**Calculated volume per atom, density of states near the Fermi level and band gap of crystals that contain chlorine**

Using GPAW 26.7.0 with PBE+D3(BJ), I obtained the volume per atom, density of states near the Fermi level and band gap of 11 crystals that contain chlorine, listed in the table below. The mean atomic mass follows from the formula alone and is not a result of the calculations.

\begin{tabular}{lrrrrr}
\hline
crystal & structure & volume per atom (Å³) & mean atomic mass (u) & DOS within 0.2 eV of the Fermi level (states/eV per atom) & band gap (eV) \\
\hline
AlAuPCl & R3m & 19.3 & 72.59 & 0.2 & 0.000 \\
NbSbCl8 & C2/m & 26.6 & 49.83 & 0.3 & 0.000 \\
SiGeSb2Cl2 & Pmm2 & 29.0 & 69.19 & 0.4 & 0.000 \\
TaBiAs2Cl2 & P-6m2 & 21.4 & 101.78 & 0.5 & 0.000 \\
NbSbP2Cl2 & P3m1 & 21.3 & 57.92 & 0.5 & 0.000 \\
SbAsP2Cl2 & P-6m2 & 24.4 & 54.92 & 0.6 & 0.000 \\
MgMnPCl & R3m & 18.9 & 36.42 & 0.6 & 0.000 \\
WPCl & P-6m2 & 16.9 & 83.42 & 0.6 & 0.000 \\
ScNbAs2Cl2 & P-6m2 & 19.8 & 59.77 & 0.6 & 0.000 \\
VAsCl & P3m1 & 17.4 & 53.77 & 0.7 & 0.000 \\
WMoN2Cl2 & P-6m2 & 13.6 & 63.12 & 0.7 & 0.000 \\
\hline
\end{tabular}

Crystals with a larger volume per atom tend to have a lower density of states near the Fermi level, although the trend is not without exceptions. The tendency does not hold for SbAsP2Cl2 and AlAuPCl. The volume per atom of SbAsP2Cl2 is larger (24.4 Å³, against 19.3 Å³ for AlAuPCl). Its density of states near the Fermi level is higher (0.6 states/eV per atom, against 0.2 states/eV per atom). Of the crystals in the table, SiGeSb2Cl2 has the largest volume per atom (29.0 Å³) and WMoN2Cl2 the smallest (13.6 Å³).